Table of density and formation energy for crystals that contain selenium

This page collects the density and formation energy of 9 crystals that contain selenium, as calculated with rVV10 in VASP.

```
crystal,density (g/cm³),formation energy (eV/atom)
Hg2SeS (P4/mmm),8.922,-0.0381
TlCu2BSe4 (I-4),6.144,-0.1031
Bi8Se3S (P3m1),8.356,-0.1774
Sn3TeSe5 (R3),5.768,-0.2554
PtSn3Se8 (P-3m1),6.381,-0.3122
InBiSe3 (R3m),6.568,-0.4190
ZnSnSeS (Pmc2_1),4.454,-0.5068
Zr2Te3Se (P3m1),5.848,-0.8300
Sc2GeSe4 (R3m),4.504,-1.2244
```

Broadly speaking, crystals whose density is higher mostly have a higher formation energy too. Comparing InBiSe3 and TlCu2BSe4 shows an exception. The density is higher for InBiSe3 (6.568 g/cm³) than for TlCu2BSe4 (6.144 g/cm³). The formation energy, however, is lower for InBiSe3 (−0.4190 eV/atom) than for TlCu2BSe4 (−0.1031 eV/atom). The density of Sn3TeSe5 and of Zr2Te3Se is nearly identical, at 5.768 g/cm³ and 5.848 g/cm³, yet the formation energy is −0.2554 eV/atom for Sn3TeSe5 and −0.8300 eV/atom for Zr2Te3Se.